Computed Poisson's ratio, elastic constant C13, density and shear modulus for a set of crystals of space group I4/mmm that contain silicon

The Poisson's ratio, elastic constant C13, density and shear modulus given here for 17 crystals of space group I4/mmm that contain silicon were obtained by calculation, with PET-OMAD-S as the method and UPET as the code.

| crystal | Poisson's ratio | C13 (GPa) | density (g/cm³) | shear modulus (GPa) |
|---|---|---|---|---|
| SrCd2Si2 | 0.3041 | 48.62 | 5.643 | 27.18 |
| SrAu2Si2 | 0.2984 | 73.90 | 9.220 | 43.33 |
| SrPd2Si2 | 0.2976 | 75.42 | 6.557 | 44.62 |
| BaZn2Si2 | 0.2232 | 46.82 | 5.436 | 44.98 |
| CaNi2Si2 | 0.2940 | 86.93 | 4.765 | 51.60 |
| ZrPt2Si2 | 0.3652 | 162.27 | 11.362 | 55.45 |
| LuCu2Si2 | 0.2874 | 94.74 | 8.026 | 58.69 |
| SrCu2Si2 | 0.2192 | 52.42 | 5.346 | 59.37 |
| CaCu2Si2 | 0.2396 | 63.62 | 4.722 | 60.59 |
| LaRu2Si2 | 0.2820 | 80.36 | 7.590 | 64.80 |
| YNi2Si2 | 0.2879 | 107.12 | 5.982 | 68.05 |
| HfNi2Si2 | 0.3268 | 148.62 | 8.819 | 68.75 |
| LaCo2Si2 | 0.2319 | 87.03 | 6.691 | 82.04 |
| LaIr2Si2 | 0.2266 | 87.32 | 11.157 | 102.99 |
| Re2Si | 0.3022 | 235.20 | 16.510 | 136.96 |
| VW4Si10 | 0.1862 | 95.33 | 8.940 | 163.69 |
| WSi2 | 0.1883 | 99.10 | 9.930 | 168.77 |

Across the table, crystals with a higher elastic constant C13 mostly have a higher density as well, although the link is not strict. One exception is YNi2Si2 compared with SrAu2Si2. Although the elastic constant C13 of YNi2Si2 is higher, at 107.12 GPa against 73.90 GPa, its density of 5.982 g/cm³ is lower than the 9.220 g/cm³ of SrAu2Si2.

The crystals CaNi2Si2 and LaIr2Si2 have nearly the same elastic constant C13 (86.93 GPa and 87.32 GPa) but clearly different values of density, 4.765 g/cm³ and 11.157 g/cm³ respectively. Looking at the elastic constant C13 column, Re2Si stands at the top with 235.20 GPa, whereas BaZn2Si2, at 46.82 GPa, has the lowest elastic constant C13 of the table. The 4 crystals that contain strontium have a mean elastic constant C13 of 62.59 GPa, while the remaining crystals average 107.27 GPa.